### Calculated values of outward shift of the neighbours, maximum shift of a host atom and defect formation energy for cadmium vacancies

The following table contains the calculated outward shift of the neighbours, maximum shift of a host atom and defect formation energy for 7 cadmium vacancies. All values were obtained with LDA in VASP 6.6.1.

```
crystal     crystal structure                                                                                       defect  mean outward shift of neighbours (Å)  max. shift of a host atom (Å)  defect formation energy (eV)
Cd3TeS2                  P3m1  Cd vacancy (next to 1 S and 3 Te), −3% biaxial strain in the (0001) plane, cell of 23 atoms                                  −0.4                          0.411                           1.1
Cd2TeS                   P3m1                                          Cd vacancy (next to 3 S and 1 Te), cell of 35 atoms                                  −0.1                          0.372                           2.3
CdTe              zinc blende                                                                 Cd vacancy, cell of 31 atoms                                  −0.3                          0.321                           2.4
MgCdTe2                  P3m1                                                                 Cd vacancy, cell of 35 atoms                                  −0.3                          0.318                           2.8
Zn2Cd2SeS3               Pmm2                                          Cd vacancy (next to 2 S and 2 Se), cell of 31 atoms                                  −0.3                          0.390                           3.2
CdCu2O4              I4_1/amd                                                                 Cd vacancy, cell of 27 atoms                                   0.1                          0.105                           4.7
Cd2SnO4                spinel                                                                 Cd vacancy, cell of 27 atoms                                   0.1                          0.193                           5.4
```

The highest defect formation energy in the set belonged to the Cd vacancy in Cd2SnO4, at 5.4 eV, while the Cd vacancy in Cd3TeS2 had the lowest defect formation energy, at 1.1 eV. In most cases, a higher defect formation energy was accompanied by a smaller maximum shift of a host atom. An exception was the Cd vacancy in Zn2Cd2SeS3, whose defect formation energy of 3.2 eV exceeded the 2.4 eV of the Cd vacancy in CdTe, while its maximum shift of a host atom of 0.390 Å was larger than the 0.321 Å of the Cd vacancy in CdTe. The mean defect formation energy was 2.1 eV among the 4 crystals that contain tellurium and 4.4 eV among those that did not. Defect energies were calculated for neutral defects, with atoms exchanged with the pure elements.